Comparing shear modulus, static permittivity and density in crystals of space group P-42m

Let me start with what is in the table: 6 crystals of space group P-42m and their shear modulus, static permittivity and density, each value from an unnamed-code calculation with PBE. Keep in mind that volumes from PBE are usually a bit larger than measured ones, which makes the densities slightly too low.

| crystal | shear modulus (GPa) | static relative permittivity | density (g/cm³) |
|---|---|---|---|
| ScAlIn2N4 | 58 | 12.02 | 5.2 |
| NaCuAg2I4 | 5 | 6.69 | 4.7 |
| ScAlGa2N4 | 75 | 11.26 | 4.6 |
| Na2CuAgI4 | 4 | 5.77 | 3.9 |
| Sc2HgS4 | 10 | 13.47 | 3.7 |
| ScAlB2N4 | 75 | 17.34 | 3.4 |

Split the table into the 3 crystals that contain aluminium and the others, and the mean shear modulus is 69 GPa for the first group and 6 GPa for the second. Most of the time, the crystal with the higher shear modulus is also the one with the higher static permittivity. One exception is ScAlGa2N4 against Sc2HgS4: ScAlGa2N4 has the higher shear modulus (75 GPa against 10 GPa), yet its static permittivity is lower, 11.26 against 13.47.